Current results on mean nearest-neighbour distance and band gap for crystals of space group Pn-3m

I have now computed mean nearest-neighbour distance and band gap for 8 crystals of space group Pn-3m with rSCAN, running GPAW, and the results are collected in the following table. Mean atomic masses follow from the formulas alone. They are not output of the calculations.

| crystal | mean nearest-neighbour distance (Å) | mean atomic mass (u) | band gap (eV) |
|---|---|---|---|
| Cu2O | 1.8463 | 47.70 | 0.75 |
| Ag2O | 2.0587 | 77.25 | 0.23 |
| Na2O | 2.1654 | 20.66 | 1.01 |
| Cu2Se | 2.2411 | 68.69 | 1.92 |
| Ag2Se | 2.4453 | 98.24 | 1.70 |
| Mg3P2 | 2.5927 | 26.97 | 1.39 |
| Mg3As2 | 2.6698 | 44.55 | 1.18 |
| In2Se | 2.9350 | 102.87 | 0.00 |

In2Se comes out with the largest mean nearest-neighbour distance in the table, 2.9350 Å, while the smallest mean nearest-neighbour distance, 1.8463 Å, belongs to Cu2O. Knowing the mean nearest-neighbour distance of a crystal here tells me little about its mean atomic mass.